Computed ionisation energy and surface energy of films with (100) faces that contain oxygen

What follows is a table of 13 films with (100) faces that contain oxygen with their ionisation energy and surface energy. None of the values is measured. All were calculated at the r2SCAN level using VASP 6.6.1.

```
crystal         crystal structure    film  ionisation energy (eV)  surface energy (J/m²)
LaTi2TaO8(100)              I-4m2  10.6 Å                     7.0                    0.3
ZrO2(100)                P4_2/nmc   9.0 Å                     5.3                    1.6
NaNiO2(100)                  C2/m  10.1 Å                     5.8                    1.3
Lu4S5O(100)                    C2  14.7 Å                     5.8                    0.7
KNa2AsO4(100)               I-42m   5.7 Å                     6.2                    0.6
MnSeO3(100)                  Pnma  12.0 Å                     5.8                    0.6
HfNbNO3(100)                 P2_1   9.9 Å                     7.3                    1.5
SrBiClO2(100)                Cmcm   5.7 Å                     6.4                    0.8
NbVO4(100)                P-42_1m   4.7 Å                     5.7                    1.1
InHO2(100)                 Pmn2_1   6.7 Å                     6.9                    1.3
Na2TeO3(100)                 Pma2  15.9 Å                     4.2                    0.4
TiGeO4(100)                 I-4m2   7.4 Å                     7.6                    0.9
LaZnSbO(100)               P4/nmm   8.4 Å                     3.1                    0.7
```

The highest ionisation energy in the table belongs to TiGeO4(100), at 7.6 eV, and the lowest to LaZnSbO(100), at 3.1 eV. The ionisation energy and the surface energy do not appear to be connected in any evident way here. A close match in ionisation energy does not guarantee one in surface energy. LaTi2TaO8(100) and InHO2(100), at 7.0 eV and 6.9 eV, have surface energies of 0.3 J/m² and 1.3 J/m².